This table lists 11 films with (100) faces together with their minimum direct gap, electron affinity and ionisation energy, each computed with LDA as implemented in VASP. Prior to these calculations, all structures were relaxed using PBEsol.

```
crystal           crystal structure                    film  minimum direct gap (eV)  electron affinity (eV)  ionisation energy (eV)
GeSn(100)                      Pmma        10.8 Å, H-capped                    0.480                   4.153                     4.5
AlGaO3(100)                    C2/m                  11.7 Å                    3.079                   4.060                     7.1
PbClF(100)                   P4/nmm                   6.1 Å                    3.351                   3.312                     6.5
GeO2(100)                    rutile                  11.1 Å                    1.956                   6.729                     8.7
Si2Ge(100)                     C2/m         5.8 Å, H-capped                    1.404                   3.559                     5.0
ThHfAg2P2O2(100)                  –  8 Å, Hf at the surface                    0.300                   4.053                     4.3
SiGeO4(100)                 P-42_1m                   4.3 Å                    3.141                   5.947                     9.0
LaTeF(100)                   P4/nmm                  10.6 Å                    1.151                   3.367                     4.5
GaIn2As3(100)                 I-4m2                   8.4 Å                    0.748                   4.304                     5.1
HfSnO4(100)                    Cmmm                  10.2 Å                    1.189                   6.531                     7.6
MgTa2O6(100)               P4_2/mnm                   7.1 Å                    3.173                   5.168                     8.3
```

A larger minimum direct gap is, for the most part, accompanied by a higher ionisation energy. PbClF(100) and GeO2(100) run counter to this tendency. The minimum direct gap of PbClF(100) (3.351 eV) exceeds that of GeO2(100) (1.956 eV), whereas the ionisation energy of PbClF(100) (6.5 eV) is lower than that of GeO2(100) (8.7 eV).